**The maximum atomic spin moments of crystals that contain iron from calculation**

I ran PBEsol calculations in GPAW for 12 crystals that contain iron, and the table gives their maximum atomic spin moments. Unlike the other columns, the mean atomic mass follows from the formula alone and needs no calculation.

| crystal | structure | mean atomic mass (u) | max. spin moment of an atom (μB) |
|---|---|---|---|
| FeCo | Fd-3m | 57 | 1.905 |
| FeHO2 | Cm | 22 | 3.680 |
| FeAu3 | Cu3Au type | 162 | 2.975 |
| YFe2B2 | I4/mmm | 44 | 0.668 |
| NbFeO4 | Cmcm | 35 | 3.899 |
| Fe7Co | P2/m | 56 | 2.364 |
| Fe3NiB4 | Imm2 | 34 | 1.340 |
| FeNiBi2 | Cmmm | 133 | 2.339 |
| MnFe2PdB2 | Cmm2 | 49 | 2.039 |
| ScFe2BiO6 | P4/mmm | 46 | 2.277 |
| YFeNiPt3 | P-6m2 | 131 | 2.589 |
| Fe3Co2Pt | Cmmm | 80 | 2.541 |

In this set, NbFeO4 has the largest maximum atomic spin moment and YFe2B2 the smallest maximum atomic spin moment, with values of 3.899 μB and 0.668 μB. The mean atomic mass does not follow the maximum atomic spin moment in any clear way here. Calculations of this kind do not show whether all of these crystals can be made, and some of them exist only on paper.